# Table of computed shear modulus and bulk modulus for crystals that contain platinum

This table gives calculated values of the shear modulus and bulk modulus for 12 crystals that contain platinum. The calculations used PBEsol and were carried out in VASP 6.6.1.

| crystal | structure | shear modulus (GPa) | bulk modulus (GPa) |
|---|---|---|---|
| PtW | Pmma | 164.3 | 330.2 |
| Fe2NiPt | Pmmm | 100.4 | 224.5 |
| Nb3Pt | Pm-3n | 89.4 | 224.8 |
| FeCoPt | Imm2 | 84.2 | 229.2 |
| LiPt2 | cubic Laves | 80.3 | 155.1 |
| Ga2FePt | P4/mmm | 50.3 | 192.3 |
| Al3Pt | Pm-3n | 48.8 | 137.4 |
| Li2PtO2 | Immm | 47.3 | 100.2 |
| TiAlCuPt | F-43m | 45.1 | 179.5 |
| PtSe2 | Pa-3 | 38.3 | 130.7 |
| TaAlCuPt | F-43m | 36.7 | 203.8 |
| PdPtSe4 | P2_1/c | 29.7 | 112.4 |

The table shows a tendency for the bulk modulus to increase along with the shear modulus, such that crystals with a higher shear modulus mostly have a higher bulk modulus. A counterexample is provided by Al3Pt and TaAlCuPt. With a shear modulus of 48.8 GPa, Al3Pt exceeds the 36.7 GPa of TaAlCuPt in this respect, yet its bulk modulus is lower: 137.4 GPa, as opposed to 203.8 GPa for TaAlCuPt. The highest bulk modulus in the table belongs to PtW, with 330.2 GPa. The lowest bulk modulus is that of Li2PtO2, with 100.2 GPa.